Calculations with r2SCAN in VASP give the minimum direct gaps of the 14 crystals that contain magnesium listed in the table below. Before these calculations were made, the structures were relaxed with PBEsol, a different method. The mean atomic mass needs no calculation of this kind, since the formula determines it.

```
crystal,structure,minimum direct gap (eV),mean atomic mass (u)
Mg2Pb,antifluorite,0.641,85.3
MgCd2Se3,I-4m2,1.713,81.0
SrMg2Sb2,P-3m1,2.058,76.0
MgAlGa3CdSe8,R3m,1.188,71.8
MgZn3Se2S2,Amm2,2.354,55.3
MgIn2O4,spinel,2.576,45.4
Mg2SeS,R-3m,3.428,39.9
Mg5SeS4,R3m,3.455,32.9
Sr2MgB2O6,C2/m,5.456,28.8
MgSiP2,Pna2_1,2.227,28.6
Mg3Zn2O5,Immm,3.131,28.4
MgO,P4_2/mnm,4.130,20.2
Mg2SiO4,Pnma,5.573,20.1
MgSO4,Cmcm,6.551,20.1
```

A higher mean atomic mass mostly goes together with a smaller minimum direct gap in this table, although some crystals depart from this. One departure from the rule is found in Mg2SeS, whose mean atomic mass of 39.9 u is higher than the 28.6 u of MgSiP2, while its minimum direct gap of 3.428 eV is larger than the 2.227 eV of MgSiP2. The largest minimum direct gap in the table belongs to MgSO4 (6.551 eV), the smallest to Mg2Pb (0.641 eV). The 6 crystals that contain oxygen have a mean minimum direct gap of 4.569 eV, the others one of 2.133 eV.